## Calculated net spin moments per atom of crystals of two elements

I calculated the net spin moments per atom of 9 crystals of two elements with SCAN in VASP 6.6.1 and list the results in the table below. All structures were relaxed with PBEsol prior to the calculations reported here. I list the mean atomic mass for reference. It follows from the chemical formula rather than from the calculations.

| crystal | mean atomic mass (u) | net moment per atom (μB) |
|---|---|---|
| Co2Pd (I4/mcm) | 74.8 | 1.447 |
| Co2Ge (Pnma) | 63.5 | 0.539 |
| SmS (rock salt) | 91.2 | 2.936 |
| Co7Rh (Amm2) | 64.4 | 1.631 |
| MnO2 (P4_2/mnm) | 29.0 | 0.000 |
| VO2 (rutile) | 27.6 | 0.333 |
| GdCd (CsCl type) | 134.8 | 3.929 |
| Co5Pd (Amm2) | 66.8 | 1.563 |
| CoCu (WC type) | 61.2 | 0.865 |

At the upper end of the net spin moment per atom values lies GdCd with 3.929 μB. At the lower end lies MnO2 with 0.000 μB. A higher mean atomic mass mostly goes along with a larger net spin moment per atom in this set. An exception is found for Co2Pd and Co7Rh: the mean atomic mass of Co2Pd is higher (74.8 u against 64.4 u), yet its net spin moment per atom is smaller (1.447 μB against 1.631 μB).